Below, 13 films with (11-20) faces are listed together with their ionisation energy, electron affinity and band gap. All values were computed in SIESTA 5.4.2 with PBE+D3(BJ). Prior to these calculations, all structures were relaxed with PBE.

```
crystal	crystal structure	film	ionisation energy (eV)	electron affinity (eV)	band gap (eV)
AlGaCu2O4(11-20)	P-3m1	5.9 Å	5.0	3.9	1.073
Al2Ga3As5(11-20)	R3m	6.1 Å	5.1	4.7	0.348
In4SbAs3(11-20)	P3m1	4.4 Å	5.1	3.4	1.761
In5As3P2(11-20)	R3m	4.3 Å	5.1	3.3	1.797
Al2Ga3As4P(11-20)	R3m	6.0 Å	5.2	4.8	0.405
ZnCdTe2(11-20)	P3m1	6.8 Å	5.4	3.2	2.147
AlGa2As2P(11-20)	P3m1	4.0 Å	5.4	3.5	1.891
Zn4CdTeS4(11-20)	R3m	6.0 Å	5.6	3.5	2.118
BeCdTeSe(11-20)	P3m1	8.3 Å	5.7	3.7	2.007
Cd5Se2S3(11-20)	R3m	8.5 Å	5.8	4.1	1.706
ZnS(11-20)	R3m	5.8 Å	6.0	3.0	3.030
Zn3CdS4(11-20)	P3m1	7.8 Å	6.1	3.5	2.562
Zn2SeS(11-20)	P3m1	5.9 Å	6.1	3.4	2.787
```

For the crystals that contain sulfur, 5 in number, the ionisation energy averages 5.9 eV. The others average 5.2 eV. Ionisation energy and band gap are positively correlated in this set: crystals whose ionisation energy is higher mostly have a larger band gap. Cd5Se2S3(11-20) and ZnCdTe2(11-20) run counter to this tendency. With 5.8 eV, Cd5Se2S3(11-20) has a higher ionisation energy than ZnCdTe2(11-20) with 5.4 eV, but a smaller band gap: 1.706 eV compared with 2.147 eV.